### Exercise: densities of states near the Fermi level for a set of crystals of space group F-43m

The densities of states near the Fermi level of 15 crystals of space group F-43m appear in the table that follows. They come from calculations with PBE, carried out in FLEUR. All geometries were taken from earlier relaxations with PBEsol. The mean atomic mass column is obtained from the formula alone, not from the computed results.

| crystal | DOS within 0.2 eV of the Fermi level (states/eV per atom) | mean atomic mass (u) |
|---|---|---|
| CaZrPt4 | 0.55 | 151.94 |
| TaNbRuW | 0.50 | 139.69 |
| Mn2PdPt | 1.08 | 102.84 |
| CuAgRhRu | 1.43 | 93.85 |
| TiAgRhRu | 1.30 | 89.93 |
| NbCo4W | 1.65 | 85.41 |
| Li2AuSn | 0.25 | 82.39 |
| LiAlCuAu | 0.26 | 73.61 |
| NbCo4Mo | 1.79 | 70.76 |
| MgZrZnRu | 0.66 | 70.49 |
| Li2GaPt | 0.33 | 69.67 |
| AlCu2Ag | 0.27 | 65.49 |
| NbFeCoSi | 0.31 | 58.94 |
| TiV4Mo | 1.35 | 57.93 |
| AlNiCu2 | 0.40 | 53.19 |

Knowing the mean atomic mass of a crystal in this table tells us little about its density of states near the Fermi level. Of all the crystals listed, NbCo4Mo has the highest density of states near the Fermi level (1.79 states/eV per atom) and Li2AuSn the lowest (0.25 states/eV per atom). Compare NbFeCoSi and TiV4Mo. Their mean atomic masses are nearly equal (58.94 u and 57.93 u), whereas the density of states near the Fermi level is 0.31 states/eV per atom for the one and 1.35 states/eV per atom for the other. If we group together the 3 crystals that contain lithium, their densities of states near the Fermi level average 0.28 states/eV per atom. The other crystals average 0.94 states/eV per atom.